Table of band gaps for crystals of space group C2/m that contain selenium

This table reports the band gaps of 15 crystals of space group C2/m that contain selenium, calculated with r2SCAN+rVV10 using VASP. The geometries used here come from an earlier relaxation with r2SCAN+D3(BJ). The column of mean atomic masses is derived from the formulas rather than computed.

| crystal | mean atomic mass (u) | band gap (eV) |
|---|---|---|
| InSe | 97 | 1.33 |
| WSeS | 98 | 1.10 |
| As2Se3 | 77 | 0.75 |
| PtSn2Se2S4 | 80 | 0.73 |
| ZrHf2Se6 | 102 | 0.70 |
| ZrHfSe4 | 98 | 0.67 |
| HfSn2Se2S4 | 78 | 0.63 |
| Sb6Te7Se2 | 119 | 0.32 |
| Zr2TiSe6 | 78 | 0.23 |
| GeSeS | 61 | 0.22 |
| Sb2TeSe2 | 106 | 0.17 |
| TaPt2Se6 | 116 | 0.00 |
| NbSnSe4 | 88 | 0.00 |
| Ga6Te7Se2 | 98 | 0.00 |
| RuSe4 | 83 | 0.00 |

For these entries, knowing the band gap does not allow the mean atomic mass to be judged in any clear way.